For 8 crystals that contain aluminium I ran rSCAN calculations in GPAW. The table shows the resulting effective hole mass and effective electron mass.

```
crystal	structure	hole mass (mₑ)	electron mass (mₑ)
Al4AsP3	Amm2	0.4	0.31
Al3AsP2	P3m1	0.3	0.33
Al2GaInN4	P3m1	0.7	0.23
AlIn2As3	I-4m2	0.1	0.05
AlGaAsP	Pmm2	0.3	0.33
YAlN2	P3m1	1.9	0.27
YAlAs2	P3m1	1.3	0.14
YAlP2	P3m1	1.2	0.57
```

Of all the entries, YAlP2 comes out with the largest effective electron mass (0.57 mₑ), while the smallest effective electron mass belongs to AlIn2As3 (0.05 mₑ). I can't see any clear relation between the effective electron mass and the effective hole mass in this table.